This table collects the calculated mean nearest-neighbour distance, minimum optical phonon frequency and maximum zone-centre phonon frequency without LO shift of 15 crystals that contain potassium. All values come from CHGNet 0.3.0 calculations carried out in the chgnet package.

| crystal | mean nearest-neighbour distance (Å) | min. optical phonon at Γ (cm⁻¹) | max. phonon at Γ, no LO shift (cm⁻¹) |
|---|---|---|---|
| KCdI3 (cubic perovskite) | 3.2497 | −41.3 | 86 |
| K3BrCl2 (P-3m1) | 3.3286 | 47.0 | 108 |
| CsK3Cl4 (Pm-3m) | 3.2827 | 29.6 | 163 |
| K2AuWF6 (Fm-3m) | 2.3883 | −93.8 | 477 |
| KLaSn2O6 (P4/mmm) | 2.2120 | −108.6 | 654 |
| K2La2Sn3O10 (I4/mmm) | 2.1696 | −115.7 | 676 |
| KZr2BiO6 (P4/mmm) | 2.2440 | −200.5 | 715 |
| K2La2Zr3O10 (I4/mmm) | 2.1869 | −105.2 | 732 |
| K2La2Hf3O10 (I4/mmm) | 2.1675 | −94.2 | 742 |
| KZr2FeO6 (P4/mmm) | 2.1985 | −388.7 | 785 |
| KScSn2O6 (P4/mmm) | 2.1748 | −179.7 | 817 |
| KRuSn2O6 (P4/mmm) | 2.1734 | −293.6 | 849 |
| K2SeOF4 (Cmcm) | 2.1246 | −25.8 | 893 |
| K4ZrCO6 (Imm2) | 1.9780 | 51.9 | 1367 |
| K2PtC2 (P-3m1) | 2.1148 | 53.3 | 1726 |

The maximum zone-centre phonon frequency without LO shift ranges from 86 cm⁻¹ for KCdI3 to 1726 cm⁻¹ for K2PtC2. The maximum zone-centre phonon frequencies without LO shift and mean nearest-neighbour distances broadly run in opposite directions: crystals with a higher maximum zone-centre phonon frequency without LO shift mostly show a smaller mean nearest-neighbour distance. The tendency does not hold for KZr2FeO6 and K2La2Sn3O10. Here the crystal with the higher maximum zone-centre phonon frequency without LO shift, KZr2FeO6 (785 cm⁻¹ against 676 cm⁻¹), has the larger mean nearest-neighbour distance (2.1985 Å against 2.1696 Å). By convention, the phonon frequencies tabulated here are given as negative where they are imaginary. A structure with such a frequency is not stable in this form.